Calculations with LDA (VWN) in FLEUR MaX-R8.1 provided the net spin moment per atom, Fermi velocity and degree of spin polarisation near the Fermi level of 10 crystals of space group R-3m, which are listed in the table below. The geometries had been optimized with PBE prior to the calculations reported here. The mean atomic mass follows from the chemical formula, so it does not depend on the calculations.

| crystal | net moment per atom (μB) | mean atomic mass (u) | mean Fermi velocity (×10⁵ m/s) | degree of spin polarisation (%) |
|---|---|---|---|---|
| MnPd | 2.1 | 80.68 | 4.55 | 51.70 |
| NiPd | 0.5 | 82.56 | 2.70 | 75.55 |
| NiPt | 0.5 | 126.89 | 3.10 | 63.64 |
| CoPd | 1.1 | 82.68 | 3.30 | 75.48 |
| AlCo | 0.6 | 42.96 | 2.58 | 39.50 |
| FePd | 1.6 | 81.13 | 3.64 | 68.94 |
| NdY | 2.1 | 116.57 | 0.67 | 80.24 |
| CoRh | 1.1 | 80.92 | 3.44 | 20.06 |
| KTiS2 | 0.1 | 37.77 | 2.39 | 14.73 |
| FeNi | 1.6 | 57.27 | 3.33 | 52.95 |

In general, a higher mean atomic mass goes with a higher degree of spin polarisation near the Fermi level, although the trend is not strict. The trend does not hold for NiPt and NiPd. Although the mean atomic mass of NiPt is higher, at 126.89 u compared with 82.56 u, its degree of spin polarisation near the Fermi level is lower: 63.64 % against 75.55 %. A further exception is CoRh against FeNi: its mean atomic mass is higher (80.92 u against 57.27 u), yet its degree of spin polarisation near the Fermi level is lower (20.06 % against 52.95 %). MnPd and CoRh have nearly the same mean atomic mass, 80.68 u and 80.92 u, but clearly different values of degree of spin polarisation near the Fermi level, 51.70 % and 20.06 %.